For 10 crystals that contain mercury, the table gives the density and Poisson's ratio. These are calculated values, obtained with PBE in SIESTA 5.4.2.

| crystal | density (g/cm³) | Poisson's ratio |
|---|---|---|
| ZrCu2Hg (Heusler) | 10.76 | 0.31 |
| LaHg (CsCl type) | 9.65 | 0.36 |
| ZnCdHg2Te4 (I-42m) | 6.66 | 0.32 |
| MgHgNF (P3m1) | 6.43 | 0.35 |
| ZnHgSe2 (P3m1) | 6.31 | 0.36 |
| Ga2HgTe4 (I-4) | 5.96 | 0.25 |
| Li2MgHg (P4/mmm) | 5.43 | 0.29 |
| Mg3Hg (Cu3Au type) | 5.42 | 0.31 |
| Cd3HgS4 (P-43m) | 5.36 | 0.37 |
| Ga2HgS4 (I-4) | 4.66 | 0.26 |

The Poisson's ratio spans a range from 0.25 for Ga2HgTe4 up to 0.37 for Cd3HgS4, which mark the lowest and highest values in the set. There is no clear trend linking the Poisson's ratio to the density in this set.